Below are the maximum shift of a host atom, outward shift of the neighbours and defect formation energy of 17 point defects in crystals that contain aluminium. The values come from PBE calculations done in VASP, not from measurement.

```
crystal      crystal structure                                                                 defect  max. shift of a host atom (Å)  mean outward shift of neighbours (Å)  defect formation energy (eV)
AlGaIn2N4                   Cm                      Al-on-In antisite (site 1 of 2), cell of 32 atoms                           0.21                                 -0.19                        -2.734
Ga3AlAs4                  P3m1                      Al-on-Ga antisite (site 2 of 3), cell of 32 atoms                           0.01                                 -0.01                        -0.279
GaAlSb2                    R3m                                    Al-on-Ga antisite, cell of 28 atoms                           0.00                                  0.00                        -0.020
Al2Ru                   I4/mmm                                    Al-on-Ru antisite, cell of 27 atoms                           0.05                                  0.02                         0.609
Al3Cu                   P4/mmm                   Al vacancy (next to 8 Al and 4 Cu), cell of 31 atoms                           0.11                                 -0.04                         0.911
Al4Ni                     R-3m                             Al vacancy (3-fold site), cell of 34 atoms                           0.05                                  0.04                         1.486
Al4CoNiRu2                R-3m                                    Al-on-Co antisite, cell of 32 atoms                           0.12                                  0.11                         1.601
SrAl2Si2                 P-3m1                                    Sr-on-Al antisite, cell of 45 atoms                           0.34                                  0.26                         1.781
NbAlFe2                Heusler                                    Nb-on-Al antisite, cell of 32 atoms                           0.06                                 -0.02                         1.956
AlGa2Sb2P                 P3m1                                           Al vacancy, cell of 23 atoms                           0.29                                 -0.27                         2.400
Al4GaInN6                   Cm                              N vacancy (site 5 of 6), cell of 35 atoms                           0.27                                 -0.07                         2.942
Al2SbAs                  P-4m2                            Al vacancy (next to 4 As), cell of 31 atoms                           0.09                                 -0.05                         3.372
Al2InP3                   P3m1                    P vacancy (next to 3 Al and 1 In), cell of 23 atoms                           0.77                                 -0.12                         3.510
Al3Ga2As2P3                 Cm                    Ga vacancy (next to 2 As and 2 P), cell of 29 atoms                           0.21                                 -0.12                         3.965
AlGa6InN8                P-42m                             Ga vacancy (site 2 of 3), cell of 31 atoms                           0.32                                  0.28                         6.907
ScAlN2                    C2/m  Al vacancy, +1% biaxial strain in the (11-20) plane, cell of 35 atoms                           0.16                                  0.15                         7.514
Sc3AlInN5                  R3m                             Sc vacancy (site 3 of 3), cell of 29 atoms                           0.17                                  0.15                         8.793
```

Of all entries, the Ga vacancy in AlGa6InN8 has the largest outward shift of the neighbours (0.28 Å), while the Al vacancy in AlGa2Sb2P has the smallest (-0.27 Å). No clear tendency links the defect formation energy to the outward shift of the neighbours in this table. If we take only the 3 crystals that contain phosphorus, the mean outward shift of the neighbours is -0.17 Å, compared with 0.04 Å for the remaining ones.

For the defect energies, the defects are taken as neutral and the atoms are exchanged with the pure elements.